Summary of calculated density of states near the Fermi level and work function in films that contain ruthenium

Here we summarize optB88-vdW calculations in SIESTA of the density of states near the Fermi level and work function for 9 films that contain ruthenium. The structures used here come from an earlier relaxation with PBEsol.

```json
[
  {"crystal": "CoRu(001)", "crystal structure": "–", "film": "12 Å, Ru at the surface", "DOS within 0.2 eV of the Fermi level (states/eV per atom)": 1.5, "work function (eV)": 4.9},
  {"crystal": "Ni3Ru(100)", "crystal structure": "Pmmn", "film": "8.2 Å", "DOS within 0.2 eV of the Fermi level (states/eV per atom)": 1.7, "work function (eV)": 5.2},
  {"crystal": "NbRuO4(100)", "crystal structure": "Cmmm", "film": "13.0 Å", "DOS within 0.2 eV of the Fermi level (states/eV per atom)": 0.7, "work function (eV)": 5.1},
  {"crystal": "MgZrInRu(110)", "crystal structure": "P4mm", "film": "4.6 Å", "DOS within 0.2 eV of the Fermi level (states/eV per atom)": 0.7, "work function (eV)": 3.8},
  {"crystal": "TiNbRu2(110)", "crystal structure": "Heusler", "film": "6.6 Å", "DOS within 0.2 eV of the Fermi level (states/eV per atom)": 0.7, "work function (eV)": 4.3},
  {"crystal": "CoRuSi2(100)", "crystal structure": "P2_1", "film": "4.6 Å", "DOS within 0.2 eV of the Fermi level (states/eV per atom)": 0.9, "work function (eV)": 4.7},
  {"crystal": "CoNiRu(0001)", "crystal structure": "–", "film": "12 Å, Ru at the surface", "DOS within 0.2 eV of the Fermi level (states/eV per atom)": 1.4, "work function (eV)": 5.2},
  {"crystal": "VRuO4(100)", "crystal structure": "Cmmm", "film": "9.8 Å", "DOS within 0.2 eV of the Fermi level (states/eV per atom)": 0.5, "work function (eV)": 5.4},
  {"crystal": "TiAlRu2(110)", "crystal structure": "Heusler", "film": "8.5 Å", "DOS within 0.2 eV of the Fermi level (states/eV per atom)": 0.7, "work function (eV)": 4.5}
]
```

In this table there is no clear relation between the work function and the density of states near the Fermi level. In this table, Ni3Ru(100) has the highest density of states near the Fermi level, at 1.7 states/eV per atom, and VRuO4(100) the lowest, at 0.5 states/eV per atom. Averaged over the 3 crystals that contain cobalt, the density of states near the Fermi level is 1.3 states/eV per atom. For the rest of the table it is 0.8 states/eV per atom.